Results for crystals of space group R-3m that contain nitrogen: band gap and lattice parameter a

The band gap and lattice parameter a of 6 crystals of space group R-3m that contain nitrogen follow, all computed in VASP 6.6.1 with TM.

| crystal | band gap (eV) | a (Å) |
|---|---|---|
| NbCuN2 | 0.257 | 3.1205 |
| MgTiN2 | 0.384 | 3.0106 |
| NbAgN2 | 0.737 | 3.1235 |
| MgZrN2 | 1.069 | 3.2082 |
| MgHfN2 | 1.224 | 3.1692 |
| MgCN2 | 3.791 | 3.2403 |

Of all entries, NbCuN2 shows the smallest band gap, 0.257 eV, and MgCN2 the largest band gap, 3.791 eV. Sorting by band gap roughly sorts by lattice parameter a too: the larger the band gap, the larger the lattice parameter a, on the whole. Exceptions exist, among them MgTiN2 and NbCuN2. The band gap of MgTiN2 is larger (0.384 eV versus 0.257 eV), while its lattice parameter a is smaller (3.0106 Å versus 3.1205 Å).